Calculated values of density, mean nearest-neighbour distance, band gap and refractive index are tabulated for 12 crystals of two elements. The method is PBEsol and the program VASP 6.6.1.

| crystal | structure | density (g/cm³) | mean nearest-neighbour distance (Å) | band gap (eV) | long-wavelength refractive index |
|---|---|---|---|---|---|
| SiO2 | P3_221 | 2.578 | 1.6208 | 5.696 | 1.58 |
| CO2 | P6_322 | 2.781 | 1.3799 | 5.530 | 1.75 |
| Al2O3 | I4/mmm | 2.843 | 1.7693 | 4.310 | 1.65 |
| HfO2 | P4_2/mnm | 9.444 | 2.0757 | 3.886 | 2.17 |
| CdF2 | P6_222 | 2.635 | 2.1155 | 3.706 | 1.33 |
| NaH | rock salt | 1.449 | 2.3960 | 3.604 | 1.80 |
| BeS | wurtzite | 2.402 | 2.0947 | 3.449 | 2.33 |
| AlH3 | Fd-3m | 1.089 | 1.7201 | 2.956 | 1.90 |
| BeS3 | P-42_1m | 2.256 | 2.1161 | 1.811 | 2.91 |
| CaC2 | P4_2/mnm | 2.109 | 1.6600 | 1.670 | 1.95 |
| GaN | NiAs type | 7.212 | 2.1289 | 1.190 | 2.97 |
| GaN | rock salt | 7.387 | 2.1113 | 0.525 | 2.85 |

GaN (NiAs type) has the highest refractive index in the table (2.97) and CdF2 the lowest (1.33). On the whole, the refractive index is lower where the band gap is larger. Compare CO2 with CdF2: the band gap is 5.530 eV and 3.706 eV respectively, so CO2 has the larger band gap, yet its refractive index is higher (1.75 against 1.33). Bear in mind that PBEsol usually gives band gaps below the measured values.